**Calculated longitudinal speed of sound, Poisson's ratio, density and Debye temperature of crystals that contain nickel**

The following table contains the calculated longitudinal speed of sound, Poisson's ratio, density and Debye temperature for 11 crystals that contain nickel. All values were obtained with PET-OMat-S in UPET.

```
crystal             longitudinal speed of sound (km/s)  Poisson's ratio  density (g/cm³)  elastic Debye temperature (K)
LuZnInNi (F-43m)                                  3.71            0.335            9.751                          237.6
BaLaNi2S6 (Fm-3m)                                 4.63            0.398            4.991                          238.4
NiWF6 (R-3)                                       3.13            0.165            5.186                          267.8
CoNi2PtGe4 (Pm)                                   4.64            0.335            9.561                          317.5
Fe2Ni (I4/mmm)                                    5.23            0.364            8.275                          360.0
ZnNi (P4/mmm)                                     5.17            0.321            8.575                          387.0
Mn3Cd2Ni3C2 (P4mm)                                5.13            0.294            8.204                          402.7
Nb3Co6NiW3 (Cm)                                   5.53            0.296           11.951                          417.9
Zr3CoNi4Si4 (Pm)                                  6.14            0.315            6.678                          439.8
NiIrRu (I4mm)                                     5.58            0.264           14.826                          443.6
AlCoNi2 (R3m)                                     6.01            0.297            7.316                          475.0
```

A comparison of the Debye temperature with the density revealed no systematic connection for these crystals.